## Calculated formation energy, net spin moment per atom and density for crystals that contain europium

For this exercise we calculated the formation energy, net spin moment per atom and density of 14 crystals that contain europium with r2SCAN, using the unnamed plane-wave code, and collected the results in the table. Mind that the mean atomic mass was not calculated in the same sense as the other columns: it is fixed by the chemical formula.

\begin{tabular}{lrrrrr}
\hline
crystal & structure & formation energy (eV/atom) & net moment per atom (μB) & mean atomic mass (u) & density (g/cm³) \\
\hline
CaEu & WC type & -0.03 & 4.119 & 96.0 & 3.6 \\
EuSi3 & Cu3Au type & -0.04 & 0.000 & 59.1 & 5.4 \\
EuOs4Sb12 & Im-3 & -0.21 & 0.345 & 139.6 & 9.6 \\
KEuCu5Pd5 & Cmm2 & -0.21 & 0.553 & 86.7 & 8.5 \\
KEuAg5Pd5 & Cmm2 & -0.22 & 0.568 & 105.2 & 8.8 \\
NaEuInHg & P4/nmm & -0.41 & 1.791 & 122.6 & 7.4 \\
Sr3EuSi8 & R32 & -0.44 & 0.577 & 53.3 & 3.8 \\
EuPb3 & P4/mmm & -0.51 & 0.000 & 193.4 & 10.7 \\
EuBi3 & P4/mmm & -0.51 & 0.000 & 194.7 & 10.4 \\
Eu2MnCrBi4 & Imm2 & -0.55 & 0.053 & 155.8 & 9.1 \\
Eu3BiP & P-6m2 & -0.93 & 4.199 & 139.2 & 5.8 \\
SrEuCuO4 & I4mm & -2.23 & 0.869 & 52.4 & 6.9 \\
Eu3In2O5F2 & I4/mmm & -2.71 & 1.740 & 67.0 & 7.2 \\
La3Eu3Ga2O10 & Fmm2 & -2.91 & 1.221 & 65.1 & 7.5 \\
\hline
\end{tabular}

- Of the crystals in the table, EuPb3 has the highest density, 10.7 g/cm³, and CaEu has the lowest, 3.6 g/cm³.
- In most cases, the crystal with the higher density also has the higher mean atomic mass.
- Compare KEuCu5Pd5 with Eu3BiP. Although KEuCu5Pd5 has the higher density of the two (8.5 g/cm³ against 5.8 g/cm³), its mean atomic mass of 86.7 u is lower than the 139.2 u of Eu3BiP.
- Why is Eu3BiP less dense than KEuCu5Pd5 when its atoms are heavier? Density is the mean atomic mass divided by the volume per atom, and the volume per atom of Eu3BiP, 39.81 Å³, is well above the 16.93 Å³ of KEuCu5Pd5. That is the full explanation.
- With a density of 7.4 g/cm³ and 7.5 g/cm³, NaEuInHg and La3Eu3Ga2O10 are almost alike in this respect. Their mean atomic mass is not: 122.6 u against 65.1 u.

Keep in mind that these calculations say nothing about whether every one of these crystals can actually be made. Some are known only from calculations.